This table collects calculated effective electron mass and minimum direct gap for 8 crystals of four elements, obtained with PBE in FLEUR. These calculations start from structures relaxed with another method, r2SCAN. Unlike the other columns, the mean atomic mass comes directly from the formula, not from the calculations. Calculations like these do not tell whether every listed crystal can be made. Some have never been made and exist only on paper.

| crystal | structure | mean atomic mass (u) | electron mass (mₑ) | minimum direct gap (eV) |
|---|---|---|---|---|
| AlIn2As2P | I-4m2 | 72.9 | 0.051 | 0.631 |
| HfSnSO2 | P4/mmm | 72.3 | 0.132 | 0.732 |
| Mg2ZrHfO6 | Fm-3m | 41.4 | 0.237 | 0.785 |
| ZnIn4CdO8 | F-43m | 54.6 | 0.174 | 1.203 |
| SrCaSn2O6 | Fm-3m | 46.1 | 0.211 | 1.578 |
| CaMoPb2O6 | Fm-3m | 64.6 | 0.697 | 1.789 |
| BaSrTi2O6 | P4/mmm | 41.7 | 0.581 | 1.906 |
| NaLaZr2O6 | P4/mmm | 44.0 | 0.626 | 3.368 |

Most crystals with a larger minimum direct gap also show a larger effective electron mass, although the pattern is not strict. The tendency does not hold for ZnIn4CdO8 and Mg2ZrHfO6. With 1.203 eV against 0.785 eV, ZnIn4CdO8 leads in minimum direct gap, while its effective electron mass of 0.174 mₑ is smaller than the 0.237 mₑ of Mg2ZrHfO6. The minimum direct gap ranges from 0.631 eV for AlIn2As2P to 3.368 eV for NaLaZr2O6.